## Table of band gaps for crystals that contain hafnium

For 6 crystals that contain hafnium, we calculated the band gaps with PBEsol+SOC, running Elk 10.4.9. Here is what came out. The crystal structures were relaxed beforehand with PBEsol. Unlike the other columns, the mean atomic mass comes straight from the formula rather than from the calculations.

| crystal | structure | band gap (eV) | mean atomic mass (u) |
|---|---|---|---|
| HfC | rock salt | 0.000 | 95.3 |
| HfSi | Cmmm | 0.000 | 103.3 |
| HfN | rock salt | 0.000 | 96.2 |
| HfNiSn | half-Heusler | 0.349 | 118.6 |
| HfNiGe | half-Heusler | 0.562 | 103.3 |
| HfNiSi | half-Heusler | 0.706 | 88.4 |

The band gap drops steadily along HfNiSi 0.706 eV, HfNiGe 0.562 eV, HfNiSn 0.349 eV, where only one element moves down its group. Across these crystals, the mean atomic mass does not follow the band gap in any obvious direction. The mean band gap is 0.539 eV among the 3 crystals that contain nickel and 0.000 eV among those that don't.